We calculated the effective hole mass, mean nearest-neighbour distance and density of 12 crystals of space group I-4m2. The method was PBE, and the program was Quantum ESPRESSO 7.5. Unlike the other columns, the mean atomic mass is not computed. It is fixed by the composition.

| crystal | hole mass (mₑ) | mean nearest-neighbour distance (Å) | mean atomic mass (u) | density (g/cm³) |
|---|---|---|---|---|
| VInSi2O8 | 2.235 | 1.71 | 29.2 | 4.65 |
| TiSnS4 | 1.162 | 2.45 | 49.1 | 3.33 |
| Si4GeC5 | 0.467 | 1.91 | 24.5 | 3.76 |
| Zn4CdS5 | 0.359 | 2.38 | 53.4 | 4.18 |
| Al2Ga3P5 | 0.260 | 2.38 | 41.8 | 3.32 |
| Zn5Te2SeS2 | 0.250 | 2.49 | 72.5 | 4.93 |
| Al2GaAs2P | 0.211 | 2.44 | 50.8 | 3.72 |
| Zn4CdSe5 | 0.203 | 2.50 | 76.9 | 5.18 |
| Ga5AsP4 | 0.172 | 2.40 | 54.7 | 4.26 |
| Zn4CdTe5 | 0.169 | 2.70 | 101.2 | 5.46 |
| AlGa2As2P | 0.158 | 2.44 | 57.9 | 4.24 |
| Al2Ga3As5 | 0.118 | 2.48 | 63.8 | 4.48 |

Of all crystals listed, VInSi2O8 has the largest effective hole mass (2.235 mₑ). Al2Ga3As5 has the smallest effective hole mass (0.118 mₑ). Crystals with a higher mean atomic mass tend to have a smaller effective hole mass. The trend is not strict. Compare Zn5Te2SeS2 with Ga5AsP4. The mean atomic mass is 72.5 u for Zn5Te2SeS2 and 54.7 u for Ga5AsP4. The effective hole mass, however, is 0.250 mₑ for Zn5Te2SeS2 and 0.172 mₑ for Ga5AsP4, so that of Zn5Te2SeS2 is larger. The effective hole mass drops steadily along Zn4CdS5 0.359 mₑ, Zn4CdSe5 0.203 mₑ, Zn4CdTe5 0.169 mₑ. Only one element changes, moving down a single group.